The table collects calculated Fermi velocity, degree of spin polarisation near the Fermi level and net spin moment per atom for 12 crystals of space group P4/mmm. The method was r2SCAN+rVV10, and the program VASP. The calculations use structures that had previously been relaxed with PBE. The mean atomic mass is not a result of the calculations. It follows directly from the chemical formula.

| crystal | mean Fermi velocity (×10⁵ m/s) | mean atomic mass (u) | degree of spin polarisation (%) | net moment per atom (μB) |
|---|---|---|---|---|
| MnPt | 9.33 | 125.0 | 3.1 | 2.3 |
| MnPd | 7.68 | 80.7 | 15.6 | 2.3 |
| FePt | 5.51 | 125.5 | 54.8 | 1.8 |
| FePd | 5.25 | 81.1 | 59.8 | 1.7 |
| Mn2ZnNi | 5.24 | 58.5 | 36.6 | 2.1 |
| MnAl | 4.88 | 41.0 | 47.8 | 1.3 |
| MnNi | 4.45 | 56.8 | 33.4 | 2.4 |
| CoPt | 4.44 | 127.0 | 62.6 | 1.2 |
| VWN2 | 3.78 | 65.7 | 11.6 | 0.3 |
| TaCo2Cu | 3.65 | 90.6 | 11.9 | 0.3 |
| CaCoO2 | 3.14 | 32.8 | 80.1 | 0.6 |
| FeNiO2 | 1.45 | 36.6 | 100.0 | 1.5 |

With a Fermi velocity of 4.45 ×10⁵ m/s, MnNi is very close to CoPt, at 4.44 ×10⁵ m/s. The net spin moment per atom is another matter: 2.4 μB for MnNi, 1.2 μB for CoPt. By and large, Fermi velocity and net spin moment per atom rise together in this table, with a higher Fermi velocity usually meaning a larger net spin moment per atom. Not every pair fits, however. For FePt and MnNi the Fermi velocity is 5.51 ×10⁵ m/s and 4.45 ×10⁵ m/s, and the net spin moment per atom is 1.8 μB and 2.4 μB, so the higher Fermi velocity here goes with the smaller net spin moment per atom. Likewise, VWN2 and FeNiO2 do not follow the pattern. The Fermi velocity of VWN2 is higher than that of FeNiO2 (3.78 ×10⁵ m/s and 1.45 ×10⁵ m/s respectively), whereas its net spin moment per atom is smaller (0.3 μB against 1.5 μB). Among the crystals listed, 3 contain cobalt. Their net spin moment per atom averages 0.7 μB, compared with 1.7 μB for the others.